Table of elastic constant C33, Young's modulus and Poisson's ratio for 17 crystals of space group I4_1md. The calculations were done in MACE with MACE-MPA-0.

| crystal | C33 (GPa) | Young's modulus (GPa) | Poisson's ratio |
|---|---|---|---|
| W2Si3Ge | 561.87 | 440 | 0.2280 |
| TiSiO4 | 565.37 | 354 | 0.2582 |
| VS | 257.86 | 226 | 0.2664 |
| LaMgSi | 111.65 | 82 | 0.2665 |
| NbAs | 225.50 | 244 | 0.2697 |
| NbP | 295.53 | 277 | 0.2712 |
| VSiO4 | 545.56 | 329 | 0.2784 |
| TiS | 241.16 | 207 | 0.2907 |
| NbN | 578.21 | 421 | 0.3021 |
| ScTaO4 | 410.86 | 227 | 0.3026 |
| TaS | 317.75 | 306 | 0.3072 |
| TiMoN | 223.55 | 246 | 0.3252 |
| IrSnO4 | 351.76 | 197 | 0.3289 |
| TiRuO4 | 322.66 | 203 | 0.3456 |
| LaTiSi | 111.70 | 63 | 0.3547 |
| NbS | 352.79 | 239 | 0.3588 |
| Ba2O3 | 95.05 | 46 | 0.3666 |

The elastic constant C33 runs from 95.05 GPa for Ba2O3 up to 578.21 GPa for NbN. Roughly speaking, Young's modulus follows elastic constant C33: a higher elastic constant C33 mostly goes with a higher Young's modulus. Compare IrSnO4 with TiMoN: elastic constant C33 is 351.76 GPa and 223.55 GPa, Young's modulus is 197 GPa and 246 GPa. So IrSnO4 has the higher elastic constant C33 but the lower Young's modulus. The elastic constant C33 drops steadily down the group: NbN 578.21 GPa, NbP 295.53 GPa, NbAs 225.50 GPa.